# Defect formation energy, maximum shift of a host atom, outward shift of the neighbours and density of states near the Fermi level of point defects in crystals that contain titanium

The table below lists the defect formation energy, maximum shift of a host atom, outward shift of the neighbours and density of states near the Fermi level of 6 point defects in crystals that contain titanium, calculated with r2SCAN in GPAW 26.7.0.

```
crystal  crystal structure                                                defect  defect formation energy (eV)  max. shift of a host atom (Å)  mean outward shift of neighbours (Å)  DOS within 0.4 eV of the Fermi level (states/eV per atom)
Ti                     fcc                          Ti vacancy, cell of 26 atoms                         2.195                          0.062                                   0.1                                                       1.49
TiTaSi4             P2_1/m            Si vacancy (site 4 of 4), cell of 23 atoms                         0.289                          0.128                                   0.0                                                       0.30
TiCoSi               P-62m  Si vacancy (next to 3 Co and 6 Ti), cell of 26 atoms                         3.527                          0.229                                  -0.1                                                       0.59
Ti3Ir                Pm-3n                          Ir vacancy, cell of 31 atoms                         5.062                          0.081                                   0.1                                                       1.24
YTiGe               P4/nmm                          Ti vacancy, cell of 23 atoms                         2.324                          0.106                                   0.0                                                       1.03
TiSi                  Pnma                   Ti-on-Si antisite, cell of 32 atoms                         1.263                          0.206                                   0.1                                                       0.50
```

There is a general tendency for the maximum shift of a host atom to fall as the density of states near the Fermi level rises, though not in every case. This does not hold for the Si vacancy in TiCoSi and the Si vacancy in TiTaSi4. Although the Si vacancy in TiCoSi has a higher density of states near the Fermi level, 0.59 states/eV per atom against 0.30 states/eV per atom, its maximum shift of a host atom of 0.229 Å is larger than the 0.128 Å of the Si vacancy in TiTaSi4. Of all the crystals here, the Si vacancy in TiCoSi has the largest maximum shift of a host atom (0.229 Å), while the Ti vacancy in Ti has the smallest (0.062 Å). If you separate the 3 crystals that contain silicon from the others, the mean maximum shift of a host atom comes to 0.188 Å for them and 0.083 Å for the rest.